We report here the formation energy, band gap and mean nearest-neighbour distance of 7 crystals of four elements. Each value comes from an r2SCAN calculation run in VASP. It should be kept in mind that these calculations do not establish whether each crystal can actually be made. Some are known only as computed structures.

```
crystal            formation energy (eV/atom)  band gap (eV)  mean nearest-neighbour distance (Å)
Y4Zn2CuIr (R-3m)                        -0.52           0.00                               2.9929
TiTaSi2Ge2 (F222)                       -0.37           0.00                               2.5717
YSc2InN4 (C2/m)                         -1.56           1.33                               2.2846
YSc3AlN5 (Cm)                           -1.89           0.66                               2.1715
Zn2Ga3InO8 (R-3m)                       -1.95           2.64                               2.0039
CaCd3C4O12 (P-1)                        -1.73           3.72                               1.4935
CaGeH2O4 (I-42d)                        -1.99           4.98                               1.4300
```

The mean nearest-neighbour distance and the formation energy tend to rise together: a larger mean nearest-neighbour distance usually comes with a higher formation energy. Against this trend, Y4Zn2CuIr has a larger mean nearest-neighbour distance than TiTaSi2Ge2 (2.9929 Å versus 2.5717 Å), and still the formation energy of Y4Zn2CuIr is lower: -0.52 eV/atom against -0.37 eV/atom.